## Calculated surface energy and mean nearest-neighbour distance of films with (001) faces

For 7 films with (001) faces we ran HSE06 calculations in VASP. The table shows the resulting surface energy and mean nearest-neighbour distance.

```
crystal         crystal structure    film  surface energy (J/m²)  mean nearest-neighbour distance (Å)
AgPbAsS3(001)              P2_1/c   3.6 Å                    0.2                               2.3890
Ta2O5(001)                   C2/c   8.0 Å                    1.6                               1.8371
SiN2(001)                    Pa-3   6.7 Å                    2.5                               1.5821
Ta2ZnO6(001)             P4_2/mnm  13.7 Å                    2.0                               1.9128
TlCl(001)               rock salt  12.7 Å                    0.0                               2.9961
RhSbS(001)                  P2_13   9.0 Å                    1.1                               2.3851
LiInSi2O6(001)               C2/c   5.1 Å                    1.3                               1.6784
```

TlCl(001) comes out on top in mean nearest-neighbour distance, at 2.9961 Å, while SiN2(001) sits at the bottom with 1.5821 Å. On the whole, a larger mean nearest-neighbour distance goes with a lower surface energy in this table. Expect some exceptions. The tendency does not hold for Ta2ZnO6(001) and LiInSi2O6(001). The mean nearest-neighbour distance of Ta2ZnO6(001) is 1.9128 Å and that of LiInSi2O6(001) is 1.6784 Å, but the surface energy of Ta2ZnO6(001) (2.0 J/m²) is higher than that of LiInSi2O6(001) (1.3 J/m²).